Point defects in crystals that contain carbon and their maximum shift of a host atom and outward shift of the neighbours

For 10 point defects in crystals that contain carbon, we calculated the maximum shift of a host atom and outward shift of the neighbours with MACE-MPA-0 as implemented in MACE 0.3.16.

| crystal | crystal structure | defect | max. shift of a host atom (Å) | mean outward shift of neighbours (Å) |
|---|---|---|---|---|
| HfTi3CN3 | P4/mmm | Ti-on-Hf antisite, cell of 32 atoms | 0.039 | 0.0 |
| HfTa4C5 | C2/m | C vacancy (next to 6 Ta), cell of 29 atoms | 0.055 | 0.1 |
| TaNb2CN2 | Immm | Nb vacancy, cell of 29 atoms | 0.168 | 0.1 |
| GeSiC2 | P3m1 | Ge-on-C antisite (next to 4 Si), cell of 32 atoms | 0.306 | 0.3 |
| ZrTa4C5 | C2/m | Ta vacancy (site 1 of 2), cell of 29 atoms | 0.101 | 0.1 |
| SiC | R3m | C vacancy (site 1 of 5), cell of 39 atoms | 0.081 | -0.1 |
| MoSi3C4 | Cm | Si-on-C antisite (site 8 of 8), cell of 32 atoms | 0.505 | 0.3 |
| TaSiC2 | P3m1 | C vacancy (site 4 of 6), cell of 35 atoms | 0.454 | 0.3 |
| ZrHfC2 | R-3m | Zr-on-Hf antisite, cell of 28 atoms | 0.018 | 0.0 |
| Nb2CS | P6_3/mmc | Nb vacancy, cell of 31 atoms | 0.108 | 0.0 |

Of all crystals listed, the Si-on-C antisite in MoSi3C4 has the largest maximum shift of a host atom (0.505 Å), while the Zr-on-Hf antisite in ZrHfC2 has the smallest maximum shift of a host atom (0.018 Å). Crystals with a larger outward shift of the neighbours tend to have a larger maximum shift of a host atom as well. The C vacancy in HfTa4C5 and the Nb vacancy in Nb2CS run against this tendency. The C vacancy in HfTa4C5 has the larger outward shift of the neighbours of the two (0.1 Å against 0.0 Å), yet its maximum shift of a host atom is smaller (0.055 Å against 0.108 Å). The 4 crystals that contain silicon have a mean maximum shift of a host atom of 0.337 Å, compared with 0.082 Å for the others.